### Computed densities of states near the Fermi level for a set of crystals of three elements

The table lists 10 crystals of three elements with their densities of states near the Fermi level, calculated with r2SCAN in VASP. The crystal structures had been relaxed beforehand with PBEsol. Unlike the other columns, the mean atomic mass is fixed by the formula.

<table>
<tr><th>crystal</th><th>mean atomic mass (u)</th><th>DOS within 0.2 eV of the Fermi level (states/eV per atom)</th></tr>
<tr><td>Sc2Hf2Al3 (P6/mmm)</td><td>75.41</td><td>0.738</td></tr>
<tr><td>SrPdAs (P6_3/mmc)</td><td>89.65</td><td>0.640</td></tr>
<tr><td>Zr2TiN (P6_3/mmc)</td><td>61.08</td><td>0.730</td></tr>
<tr><td>Ce2SO2 (P-3m1)</td><td>68.86</td><td>1.014</td></tr>
<tr><td>Hf4CN (I-4m2)</td><td>123.33</td><td>0.355</td></tr>
<tr><td>NiPdSn2 (P2_1/m)</td><td>100.63</td><td>0.288</td></tr>
<tr><td>GaFe3C (Pm-3m)</td><td>49.85</td><td>0.811</td></tr>
<tr><td>Mn3CoB4 (Pm)</td><td>33.37</td><td>0.319</td></tr>
<tr><td>Ga3AsN2 (P3m1)</td><td>52.02</td><td>0.109</td></tr>
<tr><td>CoPd2Si6 (I4/mmm)</td><td>48.92</td><td>0.182</td></tr>
</table>

No tendency linking the mean atomic mass to the density of states near the Fermi level can be made out from these values. The density of states near the Fermi level of Ce2SO2, 1.014 states/eV per atom, is the highest density of states near the Fermi level in the table. At the other end stands Ga3AsN2 with 0.109 states/eV per atom.